For 11 crystals of three elements, the table gives the net spin moments per atom as calculated with PBEsol in VASP. We use crystal structures that were previously relaxed with PBE. The calculations do not produce the mean atomic mass, which follows from the chemical formula.

| crystal | net moment per atom (μB) | mean atomic mass (u) |
|---|---|---|
| SrMn2As2 (P-3m1) | 0.000 | 69 |
| MnCdO2 (Pmmm) | 0.000 | 50 |
| Al6CoPt5 (Cmmm) | 0.064 | 100 |
| Ir6MoSi6 (P6/mmm) | 0.078 | 109 |
| RbFe2S3 (Cmcm) | 0.135 | 49 |
| CoAuPb4 (I422) | 0.228 | 181 |
| AlCo8W3 (R3m) | 0.377 | 87 |
| MnHgSe2 (R3m) | 1.248 | 103 |
| Mn2GeO4 (spinel) | 1.404 | 35 |
| Fe3CoNi2 (Pmmm) | 1.766 | 57 |
| Fe7Co6Ni (P2/m) | 2.196 | 57 |

Knowing the mean atomic mass of a crystal here says little about its net spin moment per atom. Crystals that contain iron, 3 in number, reach a mean net spin moment per atom of 1.366 μB, while the others reach 0.425 μB.